### Band gap, ionisation energy and electron affinity of films that contain lithium

Here are calculated values for 9 films that contain lithium, covering band gap, ionisation energy and electron affinity, obtained with PBEsol using CP2K 2026.2. Before these calculations, all structures had been relaxed with r2SCAN.

| crystal | crystal structure | film | band gap (eV) | ionisation energy (eV) | electron affinity (eV) |
|---|---|---|---|---|---|
| Ba2Li2CS(11-20) | P-6m2 | 6.2 Å | 0.3 | 2.441 | 2.16 |
| LiBC(11-20) | P6_3/mmc | 5.5 Å | 0.8 | 4.299 | 3.54 |
| Li4PH(001) | I4_1/a | 15.1 Å | 1.3 | 3.406 | 2.12 |
| Li5NCl2(11-20) | R-3m | 9.0 Å | 1.7 | 3.710 | 2.00 |
| LiNbO3(11-20) | R3c | 7.7 Å | 2.9 | 7.285 | 4.38 |
| Li2CN2(100) | I4/mmm | 7.3 Å | 3.7 | 5.047 | 1.33 |
| Li2MgZrO4(100) | I-4m2 | 8.4 Å | 3.9 | 5.472 | 1.62 |
| Li2SiO3(110) | Cmc2_1 | 14.0 Å | 4.3 | 5.750 | 1.42 |
| LiBO2(010) | P2_1/c | 10.9 Å | 5.3 | 6.463 | 1.13 |

The electron affinity spans from 1.13 eV for LiBO2(010) up to 4.38 eV for LiNbO3(11-20). On the whole, a larger electron affinity goes along with a smaller band gap in this set. The trend breaks for LiNbO3(11-20) relative to Ba2Li2CS(11-20), where a larger electron affinity (4.38 eV rather than 2.16 eV) comes with a band gap that is larger, namely 2.9 eV rather than 0.3 eV.